Data set: crystals that contain aluminium and their formation energy, Young's modulus, Poisson's ratio and elastic constant C12

The table lists 10 crystals that contain aluminium together with their formation energy, Young's modulus, Poisson's ratio and elastic constant C12. All values were calculated with PBEsol in CP2K.

```
crystal,formation energy (eV/atom),Young's modulus (GPa),Poisson's ratio,C12 (GPa)
Al2SbAs (P-4m2),-0.236,83.15,0.26,23.91
InAlN2 (P4/mmm),-0.349,334.05,0.23,61.90
TiNbAl2 (P4/mmm),-0.349,164.80,0.30,54.53
Al3Ni4Sn (Im-3m),-0.398,172.67,0.32,138.63
VAlFe2 (Heusler),-0.401,367.69,0.24,137.63
AlNi3 (Cu3Au type),-0.451,246.65,0.30,168.23
SrAlSiH (P3m1),-0.464,103.40,0.18,41.60
SrAlGeH (P3m1),-0.529,95.22,0.18,35.08
AlPd3 (Cu3Au type),-0.640,176.93,0.35,166.88
ScAlAs2 (P4/mmm),-0.746,111.46,0.28,72.46
```

The elastic constant C12 ranges from 23.91 GPa for Al2SbAs to 168.23 GPa for AlNi3. So AlNi3 has the highest value, and Al2SbAs has the lowest. Next we compare the elastic constant C12 with the Young's modulus. Crystals with a higher elastic constant C12 mostly have a higher Young's modulus as well. Al3Ni4Sn and InAlN2 run against this tendency. Although Al3Ni4Sn has the higher elastic constant C12 (138.63 GPa, compared with 61.90 GPa for InAlN2), its Young's modulus of 172.67 GPa is lower than the 334.05 GPa of InAlN2. Next, compare AlNi3 with VAlFe2. This comparison also goes against the tendency. The elastic constant C12 is 168.23 GPa for AlNi3 and 137.63 GPa for VAlFe2, so the elastic constant C12 of AlNi3 is higher. The Young's modulus is 246.65 GPa for AlNi3 and 367.69 GPa for VAlFe2. Thus the Young's modulus of AlNi3 is lower than that of VAlFe2. Take Al3Ni4Sn (elastic constant C12 138.63 GPa) and VAlFe2 (elastic constant C12 137.63 GPa). These values are close. The Young's moduli, 172.67 GPa and 367.69 GPa, are not.